Below are 12 point defects in crystals that contain selenium with their gap between filled and empty levels and defect formation energy. The values come from PBE calculations in GPAW.

| crystal | crystal structure | defect | gap between filled and empty levels (eV) | defect formation energy (eV) |
|---|---|---|---|---|
| In2CuAgSe4 | I-4 | Cu-on-Ag antisite, cell of 32 atoms | 0.00 | -0.01 |
| InAuSe2 | – | Au vacancy, sheet, cell of 35 atoms | 0.00 | -0.42 |
| HfSiSe | P4/nmm | H interstitial, cell of 25 atoms | 0.00 | 0.95 |
| Hf3Se2S4 | – | Se vacancy (site 2 of 2), sheet, cell of 26 atoms | 0.00 | 3.12 |
| Sb2As2Te5Se | Cm | As interstitial, cell of 31 atoms | 0.00 | 1.24 |
| KAg3Se2 | C2/m | Ag vacancy (next to 6 Ag and 3 Se), cell of 35 atoms | 0.00 | 0.56 |
| SnPbTeSe2 | – | Se vacancy (next to 3 Sn), sheet, cell of 34 atoms | 0.02 | 0.63 |
| BaCd2SeC | P3m1 | Se-on-Cd antisite (7-fold site), −1% biaxial strain in the (0001) plane, cell of 30 atoms | 0.03 | 0.22 |
| GaCuSeS | I2_12_12_1 | S vacancy, cell of 31 atoms | 0.60 | 2.43 |
| MgCd4Se5 | R3m | Mg-on-Cd antisite (site 3 of 4), cell of 30 atoms | 0.85 | -1.23 |
| MgZn2CdTe2Se2 | Cmm2 | Mg-on-Zn antisite, cell of 32 atoms | 0.98 | -0.99 |
| Zn3Cd3Se2S4 | P3m1 | Se vacancy (next to 3 Cd and 1 Zn), cell of 35 atoms | 1.14 | 1.95 |

The defect formation energy and the gap between filled and empty levels appear unrelated for these crystals.

We treat the defects as neutral. Their energies refer to exchange of atoms with the pure elements.